Volume per atom, Poisson's ratio and transverse speed of sound of crystals that contain silver

This update covers 8 crystals that contain silver, with the volume per atom, Poisson's ratio and transverse speed of sound of each calculated with MACE-MPA-0 in MACE.

```
crystal,volume per atom (Å³),Poisson's ratio,transverse speed of sound (km/s)
Zn2AgBO4 (I-42m),10.878,0.3463,2.883
Co2Cu3AgSn2 (Amm2),14.592,0.3441,2.039
NbCoAgRh (Pmmm),14.791,0.3153,2.806
NaLiAg2O2 (C2/c),14.813,0.3439,1.875
Al2Ag2SO3 (C2),14.986,0.3483,2.276
Ni3Ag3Sn2 (P-4m2),15.894,0.3970,1.596
MgAgP (Pnma),17.737,0.3915,1.881
ZnAg2SnS4 (Aem2),23.685,0.3699,1.761
```

As a rough rule here, the higher the transverse speed of sound, the smaller the volume per atom. NbCoAgRh and Co2Cu3AgSn2 go against this. The transverse speed of sound of NbCoAgRh is higher (2.806 km/s versus 2.039 km/s), but its volume per atom, 14.791 Å³, is larger than the 14.592 Å³ of Co2Cu3AgSn2. If we take only the 3 crystals that contain tin, their mean transverse speed of sound is 1.799 km/s, while the rest of the table averages 2.344 km/s.